Take 8 crystals that contain oxygen. Their band gaps were worked out with HSE06@PBE in GPAW 26.7.0, and that is what the table shows. The crystal structures were relaxed beforehand with r2SCAN, and these calculations start from those structures. Keep in mind that the mean atomic mass is fixed by the formula and isn't calculated.

```
crystal                 mean atomic mass (u)  band gap (eV)
NaPO3 (R-3c)                            20.4           5.54
Y4SiO8 (C2/m)                           39.4           5.15
GeSnO4 (P-6m2)                          42.6           4.02
ZrSnO4 (C2)                             45.7           4.34
Ba3SrCa2Mo2O12 (P-4m2)                  48.2           3.92
SnO2 (P3_221)                           50.2           3.42
Sr2HfSnO6 (I4/m)                        56.8           5.92
KYHf2O6 (Amm2)                          58.1           5.82
```

In this table the band gap and the mean atomic mass don't show any clear relation to each other. Sr2HfSnO6 comes out with the largest band gap in the table, 5.92 eV, while SnO2 has the smallest, 3.42 eV.